This table gives the minimum direct gaps of 6 crystals that contain indium, as obtained from r2SCANh calculations carried out in VASP 6.6.1. We did not relax the structures again. They had already been relaxed with r2SCAN+D3(BJ). The mean atomic mass in the table is not a result of the calculations. It follows directly from the chemical formula.

```
crystal	structure	minimum direct gap (eV)	mean atomic mass (u)
InS	P-6m2	1.8	73.44
InTe	P-6m2	1.2	121.21
InS	R3m	1.8	73.44
InSe	P-6m2	1.3	96.90
InSe	R3m	1.2	96.90
InTe	R3m	1.1	121.21
```

The minimum direct gap decreases at each step of the series InS (P-6m2) 1.8 eV, InSe (P-6m2) 1.3 eV, InTe (P-6m2) 1.2 eV, in which one element moves down its group while the rest stays the same. Looking down the table, one sees that the minimum direct gap mostly runs opposite to the mean atomic mass: crystals with a higher mean atomic mass usually have a smaller minimum direct gap.